This table reports calculated change in volume per atom and maximum atomic spin moment for 10 point defects in crystals that contain oxygen. The calculations were made with PBE in VASP 6.6.1.

| crystal | crystal structure | defect | change in volume (%) | max. spin moment of an atom (μB) |
|---|---|---|---|---|
| YFe3B4O12 | R32 | 8.33% N | -0.899 | 4.1 |
| CaMnO3 | Pnma | 4.17% N | 0.386 | 2.7 |
| Ba2TaFeO6 | P4/mmm | 16.7% N | -0.279 | 2.7 |
| NiCO3 | R-3c | 8.33% N | -1.549 | 1.6 |
| TiIrO4 | Cmmm | Ru-doped, cell of 24 atoms | -0.251 | 0.9 |
| GaInO3 | P6_3/mmc | N-doped, cell of 30 atoms | 0.598 | 0.6 |
| WO3 | ReO3 type | 16.7% N | 2.104 | 0.5 |
| Mg2As2O7 | C2/m | 7.14% P | 5.741 | 0.4 |
| RbClO3 | R3m | 14.3% Sr | -3.469 | 0.1 |
| MgZnGe2O6 | R3 | Li-doped, cell of 40 atoms | -0.256 | 0.1 |

The change in volume per atom is largest for Mg2As2O7 with 7.14% P and smallest for RbClO3 with 14.3% Sr, with values of 5.741 % and -3.469 %. I find no clear connection between the change in volume per atom and the maximum atomic spin moment of these crystals.